Densities of states near the Fermi level for a set of crystals of space group P6_3/mmc: calculated values

Calculations with LDA (VWN) in FLEUR MaX-R8.1 were carried out for 11 crystals of space group P6_3/mmc. The table gives the resulting densities of states near the Fermi level. The atomic positions and cell parameters were fixed at the result of a preceding relaxation with PBE+D3(BJ). Mean atomic masses are included for reference. They follow from the formula and are not outputs of the calculations.

| crystal | DOS within 0.2 eV of the Fermi level (states/eV per atom) | mean atomic mass (u) |
|---|---|---|
| TaS2 | 0.8 | 81.69 |
| GaTe | 0.0 | 98.66 |
| NbS2 | 0.9 | 52.34 |
| SiS2 | 0.2 | 30.74 |
| GaSe | 0.4 | 74.35 |
| InS | 0.5 | 73.44 |
| NbTe2 | 0.8 | 116.04 |
| VS2 | 1.0 | 38.35 |
| In3Au | 0.4 | 135.36 |
| TaTe2 | 0.8 | 145.38 |
| NbO2 | 0.7 | 41.63 |

The mean atomic mass and the density of states near the Fermi level do not appear to be related in any systematic way here. For the 3 crystals that contain niobium, the density of states near the Fermi level averages 0.8 states/eV per atom. The corresponding figure for the other crystals is 0.5 states/eV per atom. The density of states near the Fermi level decreases monotonically in the series VS2 1.0 states/eV per atom, NbS2 0.9 states/eV per atom, TaS2 0.8 states/eV per atom, where only one element varies, down a group of the periodic table. Of the crystals in the table, VS2 has the highest density of states near the Fermi level at 1.0 states/eV per atom, and GaTe the lowest at 0.0 states/eV per atom.